Crystals that contain nitrogen: volume per atom, estimated Vickers hardness and transverse speed of sound

The volume per atom, estimated Vickers hardness and transverse speed of sound in this table were calculated for 8 crystals that contain nitrogen with PET-MAD-S 1.6. The calculations were run in UPET.

```
crystal     structure  volume per atom (Å³)  estimated Vickers hardness (GPa)  transverse speed of sound (km/s)
In4AsP2N        P-42m                  23.4                                 4                             2.327
Ga3In2As4N        R3m                  22.3                                 6                             2.569
Al2In4PN5        P3m1                  15.0                                 8                             3.113
Al2GaIn2N5        R3m                  12.6                                13                             3.875
Al3Ga3AsN5       P3m1                  12.4                                12                             4.083
Ge2SnN4           R3m                  11.0                                19                             4.325
Al4P3N            R3m                  17.8                                 8                             4.513
Al6P5N           P31m                  18.5                                 8                             4.758
```

Of all entries, Ge2SnN4 has the smallest volume per atom at 11.0 Å³, and In4AsP2N the largest at 23.4 Å³. As a rule, though with some exceptions, the crystals with the larger volumes per atom have the lower estimated Vickers hardnesses. For Al2GaIn2N5 (volume per atom 12.6 Å³, estimated Vickers hardness 13 GPa) and Al3Ga3AsN5 (volume per atom 12.4 Å³, estimated Vickers hardness 12 GPa), the tendency fails: the larger volume per atom belongs to Al2GaIn2N5, yet its estimated Vickers hardness is higher. The 3 crystals that contain arsenic have a mean volume per atom of 19.4 Å³, and the others one of 15.0 Å³.

Whether each of these crystals can actually be made is not decided by such calculations, and some exist only on paper.